Table of density of states near the Fermi level and maximum atomic spin moment for crystals of four elements

The table holds calculated density of states near the Fermi level and maximum atomic spin moment. It covers 8 crystals of four elements. The method is PBEsol, and the program is Quantum ESPRESSO 7.5. Unlike the other columns, the mean atomic mass needs no calculation. It is fixed by the formula.

| crystal | structure | DOS within 0.2 eV of the Fermi level (states/eV per atom) | max. spin moment of an atom (μB) | mean atomic mass (u) |
|---|---|---|---|---|
| Li2FeCuO4 | I-4m2 | 0.5 | 2.7 | 24.66 |
| Sr2CoMoO6 | Fm-3m | 0.4 | 2.6 | 42.61 |
| Cs4VGaAs4 | I222 | 0.2 | 0.1 | 95.20 |
| La2ScRuO6 | Fm-3m | 0.3 | 0.5 | 51.98 |
| TiCo2PbO6 | R3 | 0.7 | 2.4 | 46.89 |
| MnCoAg2O4 | I-4m2 | 0.8 | 3.2 | 49.20 |
| ZrVCoSi2 | I-4m2 | 0.7 | 0.9 | 51.45 |
| ScTi2FeO6 | R3 | 0.4 | 3.3 | 29.25 |

- The maximum atomic spin moment ranges from 0.1 μB for Cs4VGaAs4 to 3.3 μB for ScTi2FeO6.
- Crystals with a higher mean atomic mass mostly have a smaller maximum atomic spin moment.
- MnCoAg2O4 and Sr2CoMoO6 run against this tendency. The mean atomic mass of MnCoAg2O4 is higher, at 49.20 u against 42.61 u. Yet its maximum atomic spin moment is larger, at 3.2 μB against 2.6 μB.